This table gathers calculated values of the mean nearest-neighbour distance, band gap and formation energy for 11 crystals that contain aluminium. All of them come from r2SCAN calculations run in VASP.

\begin{tabular}{lrrrr}
\hline
crystal & structure & mean nearest-neighbour distance (Å) & band gap (eV) & formation energy (eV/atom) \\
\hline
Ti4Al3In & Cmmm & 2.8034 & 0.0 & -0.391 \\
MnAl12 & Im-3 & 2.6397 & 0.0 & -0.067 \\
Al2In4Sb5N & P3m1 & 2.6108 & 0.0 & 0.031 \\
Al3Cu3Ru4 & Cm & 2.5540 & 0.0 & -0.172 \\
TaAlCo6 & P-6m2 & 2.4832 & 0.0 & -0.067 \\
VAlCo2 & P4/mmm & 2.4674 & 0.0 & -0.405 \\
AlPd6BBi & P-6 & 2.4165 & 0.0 & -0.393 \\
Al4Cu4TeSe3S4 & P1 & 2.3383 & 1.7 & -0.805 \\
AlAg2BSe4 & I-4 & 2.2653 & 1.8 & -0.427 \\
ScAl3N4 & Pm-3m & 2.0950 & 2.6 & -1.506 \\
Al4InN5 & R-3m & 2.0643 & 3.6 & -1.094 \\
\hline
\end{tabular}

- The two properties tend to move together: where the formation energy is higher, the mean nearest-neighbour distance is usually larger too.
- Not every pair fits the tendency. The formation energy of TaAlCo6 (−0.067 eV/atom) is higher than that of Ti4Al3In (−0.391 eV/atom), but the mean nearest-neighbour distance of TaAlCo6, 2.4832 Å, is smaller than the 2.8034 Å found for Ti4Al3In.
- For the 3 entries that contain nitrogen, the formation energy averages −0.856 eV/atom, compared with −0.341 eV/atom for all other entries.